## Results for films with (010) faces that contain tin: band gap and ionisation energy

For 9 films with (010) faces that contain tin, the band gap and ionisation energy were calculated in VASP 6.6.1 at the r2SCAN level and are listed in the table. The geometries used here were relaxed with PBEsol in a separate step.

```json
[
  {"crystal": "SnSiO4(010)", "crystal structure": "Pc", "film": "5.3 Å", "band gap (eV)": 3.3, "ionisation energy (eV)": 8.678},
  {"crystal": "GeSnO4(010)", "crystal structure": "Cmmm", "film": "6.6 Å", "band gap (eV)": 1.8, "ionisation energy (eV)": 8.059},
  {"crystal": "Si2GeSnC2(010)", "crystal structure": "Cm", "film": "3.4 Å", "band gap (eV)": 1.6, "ionisation energy (eV)": 5.178},
  {"crystal": "Ca2ZrSnS6(010)", "crystal structure": "P2_1/c", "film": "10.5 Å", "band gap (eV)": 1.2, "ionisation energy (eV)": 6.306},
  {"crystal": "SnPb2S3(010)", "crystal structure": "Immm", "film": "8.8 Å", "band gap (eV)": 0.8, "ionisation energy (eV)": 4.180},
  {"crystal": "GeSnN2(010)", "crystal structure": "Ima2", "film": "11.5 Å", "band gap (eV)": 0.8, "ionisation energy (eV)": 4.591},
  {"crystal": "GeSnTeSe(010)", "crystal structure": "R3m", "film": "8.4 Å", "band gap (eV)": 0.7, "ionisation energy (eV)": 4.758},
  {"crystal": "Si2Sn(010)", "crystal structure": "Imm2", "film": "18.4 Å, H-capped", "band gap (eV)": 0.7, "ionisation energy (eV)": 4.553},
  {"crystal": "Sn2Sb2Te5(010)", "crystal structure": "Cm", "film": "12.4 Å", "band gap (eV)": 0.5, "ionisation energy (eV)": 4.504}
]
```

The band gap mostly follows the ionisation energy. A crystal whose ionisation energy is higher usually also has a larger band gap. GeSnTeSe(010) and SnPb2S3(010) break the pattern. GeSnTeSe(010) has the higher ionisation energy, 4.758 eV to 4.180 eV, but its band gap is smaller, 0.7 eV to 0.8 eV.